Listed are 16 crystals that contain cadmium and their minimum direct gaps. The calculations used HSE06@PBE and were carried out in GPAW 26.7.0. The crystal structures were relaxed beforehand with r2SCAN. The mean atomic mass is given for reference. It is derived from the formula, not computed.

| crystal | mean atomic mass (u) | minimum direct gap (eV) |
|---|---|---|
| Mg6ZnCdO8 (P2/m) | 28 | 4.41 |
| Zn3CdSeS3 (Amm2) | 60 | 2.04 |
| Mg3Zn2Cd3O8 (Pmm2) | 42 | 2.72 |
| ZnCd2TeSe2 (P3m1) | 96 | 1.31 |
| Mg3Zn3Cd2O8 (Cm) | 39 | 2.06 |
| ZnGa4CdSe8 (C2) | 78 | 2.29 |
| CdHClO (P6_3mc) | 41 | 3.92 |
| CdSiAs2 (I-42d) | 73 | 1.28 |
| MgZn3Cd4O8 (Pm) | 50 | 1.80 |
| Cd5Te3Se2 (Cm) | 110 | 1.18 |
| ZnCdTe2 (I-42d) | 108 | 1.65 |
| CdPbTeS (R3m) | 120 | 1.35 |
| Cd3Te2S (Cm) | 104 | 0.96 |
| CdPb2S3 (Immm) | 104 | 1.72 |
| RbCdCO3F (P-6m2) | 40 | 3.51 |
| Al2CdTe4 (I-4) | 97 | 2.39 |

There is a broad trend in the table. A higher mean atomic mass tends to go with a smaller minimum direct gap, though not in every case. Compare CdPb2S3 with CdSiAs2. With 104 u against 73 u, CdPb2S3 has the higher mean atomic mass. Its minimum direct gap, however, is larger, at 1.72 eV against 1.28 eV. The 6 crystals that contain oxygen have a mean minimum direct gap of 3.07 eV. For the others, the mean is 1.62 eV. The minimum direct gap is largest for Mg6ZnCdO8, at 4.41 eV, and smallest for Cd3Te2S, at 0.96 eV.